# Band gap and effective hole mass for a set of crystals that contain titanium

This table gives the band gap and effective hole mass of 8 crystals that contain titanium. The figures were calculated, using PBEsol+U within Quantum ESPRESSO. Before these calculations, the structures were relaxed using PBEsol, which is not the method used for the values here.

| crystal | band gap (eV) | hole mass (mₑ) |
|---|---|---|
| TiSnO3 (P4mm) | 1.226 | 0.463 |
| HfTiPb2O6 (Imm2) | 2.600 | 0.498 |
| SrHfTiPbO6 (Pmm2) | 2.763 | 0.545 |
| Sr2TiO4 (I4/mmm) | 2.260 | 1.444 |
| MgTiO3 (R3m) | 2.231 | 1.458 |
| Mg2TiSnO6 (R3) | 3.329 | 1.772 |
| TiC2O6 (C222) | 2.847 | 1.984 |
| Mg4TiSiO8 (F-43m) | 4.872 | 2.175 |

As a general trend, a crystal with a larger band gap tends to have a larger effective hole mass too. One case running against this is HfTiPb2O6, whose band gap (2.600 eV) exceeds that of MgTiO3 (2.231 eV) while its effective hole mass (0.498 mₑ) is smaller than that of MgTiO3 (1.458 mₑ). For the band gap, the extremes are Mg4TiSiO8 (4.872 eV) and TiSnO3 (1.226 eV), the former being the largest and the latter the smallest.